Layer spacing and energy above the bulk of sheets that contain indium

Listed below are the layer spacing and energy above the bulk of 9 sheets that contain indium, as calculated using r2SCAN+D4 and the unnamed code.

| crystal | form | layer spacing (Å) | energy above the bulk (J/m²) |
|---|---|---|---|
| AlIn3Se4 | 4 layers | 4.886 | 0.307 |
| In6Te2Se3S | 2 layers | 8.710 | 0.202 |
| Ga3InSe4 | 2 layers | 8.170 | 0.227 |
| InS | 5 layers | 4.322 | 0.427 |
| In2TeSe | 2 layers | 8.721 | 0.206 |
| In2SeS | 4 layers | 8.254 | 0.212 |
| GaInSe2 | 3 layers | 8.347 | 0.226 |
| InSe | 3 layers | 4.749 | 0.350 |
| GaInS2 | 3 layers | 8.041 | 0.244 |

In general, a higher energy above the bulk is accompanied by a smaller layer spacing. One departure from the trend involves In2TeSe and In6Te2Se3S: In2TeSe has the higher energy above the bulk of the two (0.206 J/m² versus 0.202 J/m²) but the larger layer spacing (8.721 Å versus 8.710 Å). The largest layer spacing in the table is that of In2TeSe, at 8.721 Å, whereas InS, at 4.322 Å, has the smallest.